Table of maximum atomic spin moment and density of states near the Fermi level: point defects in crystals that contain nitrogen

Here we compare 6 point defects in crystals that contain nitrogen by their maximum atomic spin moment and density of states near the Fermi level. The values are not measured but calculated, with r2SCAN in VASP.

| crystal | crystal structure | defect | max. spin moment of an atom (μB) | DOS within 0.4 eV of the Fermi level (states/eV per atom) |
|---|---|---|---|---|
| HfN | rock salt | Mn-doped, cell of 32 atoms | 4.2 | 0.285 |
| ZrTi2N3 | Immm | 10% Mn | 4.1 | 0.373 |
| Mn3N2 | I4/mmm | C-doped, cell of 40 atoms | 3.7 | 0.311 |
| Ti3CrN4 | P4/mmm | S-doped, cell of 32 atoms | 2.8 | 0.418 |
| TiCrN2 | P4/mmm | Co-doped, cell of 32 atoms | 2.8 | 0.264 |
| ZrN | rock salt | 6.25% V | 0.0 | 0.343 |

The maximum atomic spin moment ranges from 0.0 μB for ZrN with 6.25% V to 4.2 μB for Mn-doped HfN. Ordering the crystals by density of states near the Fermi level does not bring any evident order to their maximum atomic spin moment.